### Values of gap between filled and empty levels and maximum atomic spin moment obtained for point defects in crystals that contain oxygen

For 10 point defects in crystals that contain oxygen, the gap between filled and empty levels and maximum atomic spin moment were calculated with r2SCAN+rVV10 using the unnamed plane-wave code, and the results are given in the following table. Prior to these calculations, HSE06 had been used to relax the crystal structures.

| crystal | crystal structure | defect | gap between filled and empty levels (eV) | max. spin moment of an atom (μB) |
|---|---|---|---|---|
| PbTiO3 | P2_1/m | Sb-doped, cell of 30 atoms | 0.2 | 0.58 |
| BaAl2O4 | P6_322 | 25% Pb | 0.2 | 0.22 |
| TaNO | C2/m | Ir-doped, cell of 36 atoms | 0.7 | 0.73 |
| BaO | NiAs type | P-doped, cell of 48 atoms | 0.8 | 0.62 |
| Sr2GeO4 | Ama2 | Y-doped, cell of 28 atoms | 0.8 | 0.19 |
| Ba2LaRuO6 | R-3 | S-doped, cell of 30 atoms | 0.8 | 1.80 |
| SrAl4O7 | C2/c | Cd-doped, cell of 48 atoms | 0.9 | 0.54 |
| MgWO4 | P2/c | P-doped, cell of 24 atoms | 1.0 | 0.37 |
| TiO2 | I4_1/amd | P-doped, cell of 30 atoms | 1.1 | 0.45 |
| La2MgHfO6 | P2_1/c | N-doped, cell of 40 atoms | 1.3 | 0.69 |

The values did not reveal any clear connection between the maximum atomic spin moment and the gap between filled and empty levels.